### Calculated volume per atom, bulk modulus and effective electron mass of crystals of space group P3m1 that contain carbon

The table lists the volume per atom, bulk modulus and effective electron mass of 7 crystals of space group P3m1 that contain carbon, calculated with PBE in the unnamed plane-wave code.

| crystal | volume per atom (Å³) | bulk modulus (GPa) | electron mass (mₑ) |
|---|---|---|---|
| Cs3KPt2C4 | 28.91 | 34.22 | 0.376 |
| CsK3Pt2C4 | 26.21 | 37.09 | 0.308 |
| ZrSiC2 | 13.44 | 158.49 | 0.571 |
| Si4SnC5 | 11.60 | 188.10 | 0.349 |
| Si5SnC6 | 11.42 | 191.82 | 0.469 |
| Si4GeC5 | 10.83 | 204.65 | 0.371 |
| Si5GeC6 | 10.78 | 206.02 | 0.442 |

Sorted by bulk modulus, the crystals stand in exactly the reverse order to their order by volume per atom. Among these crystals, the bulk modulus is highest for Si5GeC6 and lowest for Cs3KPt2C4, at 206.02 GPa and 34.22 GPa respectively.

PBE usually gives volumes slightly larger than measured, and so densities slightly too low.